### Fermi velocity, formation energy and lattice parameter c of crystals of space group Immm

Here are calculated values for 15 crystals of space group Immm, covering Fermi velocity, formation energy and lattice parameter c, obtained with r2SCAN using VASP 6.6.1.

```
crystal	mean Fermi velocity (×10⁵ m/s)	formation energy (eV/atom)	c (Å)
Zr2SiGe	4.7	-0.60	7.59
VPt2	4.9	-0.60	8.38
TiGe2	6.1	-0.23	8.75
VNi2	3.6	-0.23	7.54
AlRu3	3.3	-0.17	8.58
Ta2AlGe	5.8	-0.15	8.34
Ta2SiGe	7.2	-0.13	7.57
AlMo3	4.0	-0.11	8.79
NiIr2	3.8	-0.01	7.86
ReW3	6.5	0.03	8.92
NiCu2	4.9	0.04	7.51
NiRu2	3.9	0.08	7.79
NiAg2	4.6	0.25	8.56
W2Mo	7.0	0.40	7.95
Ag2Mo	4.1	0.66	8.58
```

- Ta2SiGe has the highest Fermi velocity in the table at 7.2 ×10⁵ m/s, while AlRu3 has the lowest at 3.3 ×10⁵ m/s.
- In this table the Fermi velocity and the formation energy show no clear relation to each other.
- For the 4 crystals that contain germanium, the mean Fermi velocity is 6.0 ×10⁵ m/s. The rest of the table averages 4.6 ×10⁵ m/s.